Using PBE in VASP, the degree of spin polarisation near the Fermi level and net spin moment per atom were calculated for 8 crystals of space group Im-3m that contain nickel, and these values make up the table below. It should be said that the mean atomic mass does not come from the calculations but simply from the formula of each crystal.

<table>
<tr><th>crystal</th><th>degree of spin polarisation (%)</th><th>net moment per atom (μB)</th><th>mean atomic mass (u)</th></tr>
<tr><td>Co3NiPt4</td><td>84</td><td>1.024</td><td>127</td></tr>
<tr><td>Hf4Co3Ni</td><td>1</td><td>0.287</td><td>119</td></tr>
<tr><td>Fe4Co3Ni</td><td>72</td><td>2.104</td><td>57</td></tr>
<tr><td>Mn3Ni5</td><td>59</td><td>1.754</td><td>57</td></tr>
<tr><td>Fe5Ni3</td><td>77</td><td>1.940</td><td>57</td></tr>
<tr><td>Ti4Co3Ni</td><td>13</td><td>0.261</td><td>53</td></tr>
<tr><td>MnAl3Ni4</td><td>23</td><td>0.491</td><td>46</td></tr>
<tr><td>Al4Co3Ni</td><td>32</td><td>0.119</td><td>43</td></tr>
</table>

Crystals with a larger net spin moment per atom tend to have a higher degree of spin polarisation near the Fermi level as well, although this is a general tendency and not a strict rule. Not all crystals fit this pattern, as the case of Hf4Co3Ni and Al4Co3Ni shows: the net spin moment per atom of Hf4Co3Ni is larger (0.287 μB against 0.119 μB), while its degree of spin polarisation near the Fermi level is lower (1 % against 32 %). The degree of spin polarisation near the Fermi level ranges from 1 % for Hf4Co3Ni, which has the lowest degree of spin polarisation near the Fermi level, up to 84 % for Co3NiPt4, which has the highest degree of spin polarisation near the Fermi level.